Calculated ionisation energy, electron affinity and band gap of films that contain carbon

Listed here are 8 films that contain carbon with their ionisation energy, electron affinity and band gap. All values were calculated with SCAN in VASP 6.6.1. All calculations use structures relaxed beforehand with r2SCAN.

\begin{tabular}{lrrrrr}
\hline
crystal & crystal structure & film & ionisation energy (eV) & electron affinity (eV) & band gap (eV) \\
\hline
MgC2(001) & I4/mmm & 16.9 Å & 7.0 & 4.659 & 2.4 \\
CaC2(001) & I4/mmm & 15.8 Å & 6.4 & 4.495 & 1.9 \\
CO2(100) & P4\_12\_12 & 8.1 Å & 8.8 & 3.404 & 5.3 \\
Na2PtC2(11-20) & P-3m1 & 9.1 Å & 3.5 & 3.285 & 0.3 \\
Mg2C(110) & antifluorite & 15.3 Å & 4.1 & 3.253 & 0.9 \\
CaCd2C3N6(010) & C2/m & 10.7 Å & 5.5 & 2.669 & 2.8 \\
GeSiC2(100) & P-4m2 & 11.0 Å, H-capped & 4.8 & 2.649 & 2.2 \\
SiC(110) & zinc blende & 4.6 Å, H-capped & 5.4 & 2.355 & 3.1 \\
\hline
\end{tabular}

In general, a higher ionisation energy goes with a larger band gap in this table, though not in every case. One case against the tendency: MgC2(001), with a higher ionisation energy than SiC(110) (7.0 eV against 5.4 eV), has a band gap of 2.4 eV, which is smaller than the 3.1 eV of SiC(110). Among these crystals, the highest ionisation energy belongs to CO2(100), at 8.8 eV, and the lowest to Na2PtC2(11-20), at 3.5 eV.